Here we consider 11 crystals of space group R3 and report their electronic permittivity and effective hole mass, which were calculated at the PBEsol level with VASP.

| crystal | electronic relative permittivity | hole mass (mₑ) |
|---|---|---|
| Lu2InSbO6 | 5.385 | 2.236 |
| LuAl2InO6 | 4.116 | 2.148 |
| ScGa3O6 | 4.534 | 1.874 |
| ZnCdGe2O6 | 4.562 | 1.855 |
| Mg2HfSnO6 | 4.027 | 1.826 |
| Y2GaInO6 | 4.489 | 1.820 |
| ScAlIn2O6 | 4.494 | 1.552 |
| LaY2AlO6 | 4.512 | 1.467 |
| ScAl3O6 | 3.754 | 1.181 |
| YSc3O6 | 4.585 | 1.082 |
| ScAl2InSe6 | 10.950 | 0.782 |

- There is no evident connection here between the effective hole mass and the electronic permittivity.
- The effective hole mass ranges from 0.782 mₑ for ScAl2InSe6 to 2.236 mₑ for Lu2InSbO6.
- The 5 crystals that contain scandium have a mean effective hole mass of 1.294 mₑ, compared with 1.892 mₑ for the rest.